### Density of states near the Fermi level and maximum shift of a host atom in point defects in crystals that contain yttrium

This table gives calculated density of states near the Fermi level and maximum shift of a host atom of 13 point defects in crystals that contain yttrium. The calculations were done with r2SCAN in the unnamed code.

```
crystal,crystal structure,defect,DOS within 0.4 eV of the Fermi level (states/eV per atom),max. shift of a host atom (Å)
YInN2,P4/mmm,"Y interstitial, cell of 33 atoms",0.116,2.81
YB6,Pm-3m,"Y interstitial, cell of 29 atoms",0.160,1.16
LuYB4C4,P4/m,"C interstitial, cell of 41 atoms",0.147,0.76
Y2BiO2,I4/mmm,"Y interstitial, cell of 26 atoms",0.165,0.69
YWO4,Cmmm,"O vacancy (4-fold site), cell of 23 atoms",0.124,0.57
LaYAl6,P-6m2,"Al interstitial, cell of 49 atoms",0.281,0.40
Y3Au4,R-3,"Au vacancy (site 3 of 3), cell of 27 atoms",0.616,0.30
Y3ScCu4,Im-3m,"Y vacancy, cell of 31 atoms",0.682,0.23
YZrHf2,Pmm2,"Hf vacancy (next to 6 Hf, 2 Y and 4 Zr), cell of 31 atoms",1.017,0.21
Y8SbAs3Te4,R-3m,"H interstitial, cell of 33 atoms",0.344,0.15
YNbBe2Si2,P-3m1,"Y vacancy, cell of 23 atoms",0.297,0.05
Th3Y,Cu3Au type,"Th vacancy, cell of 31 atoms",1.502,0.03
Y8C3N,R-3m,"N-on-C antisite, cell of 24 atoms",0.695,0.02
```

Crystals with higher densities of states near the Fermi level mostly have smaller maximum shifts of a host atom. The Y vacancy in Y3ScCu4 and the Y vacancy in YNbBe2Si2 go against this. The Y vacancy in Y3ScCu4 has the higher density of states near the Fermi level (0.682 states/eV per atom against 0.297 states/eV per atom), yet its maximum shift of a host atom, 0.23 Å, is larger than that of the Y vacancy in YNbBe2Si2, 0.05 Å. At 1.502 states/eV per atom, the density of states near the Fermi level of the Th vacancy in Th3Y is the highest in the table. At 0.116 states/eV per atom, that of the Y interstitial in YInN2 is the lowest.